## Crystals of space group P-4m2: bulk modulus, density of states near the Fermi level and Debye temperature from calculations

What you see in the table are the bulk modulus, density of states near the Fermi level and Debye temperature of 8 crystals of space group P-4m2, calculated with r2SCAN using the unnamed plane-wave code.

```
crystal,bulk modulus (GPa),DOS within 0.2 eV of the Fermi level (states/eV per atom),elastic Debye temperature (K)
In2SbAs,49,0.397,219
InAuSb2,53,0.483,113
GePb2C,58,0.274,177
In2AsP,63,0.374,274
Th2AsPTe2,78,0.252,234
GeSn2C,80,0.094,327
TaNbC2,226,0.376,428
TaW7,301,0.395,348
```

In general, a higher Debye temperature comes with a higher bulk modulus in this table, with some exceptions. Not every pair fits. For In2SbAs the Debye temperature is 219 K and for InAuSb2 it is 113 K, so In2SbAs is ahead there. Its bulk modulus, however, is lower: 49 GPa for In2SbAs, 53 GPa for InAuSb2. Of all the crystals here, TaW7 has the highest bulk modulus, at 301 GPa, and In2SbAs has the lowest, at 49 GPa. The 3 crystals that contain indium have a mean bulk modulus of 55 GPa. For the rest, the mean is 149 GPa.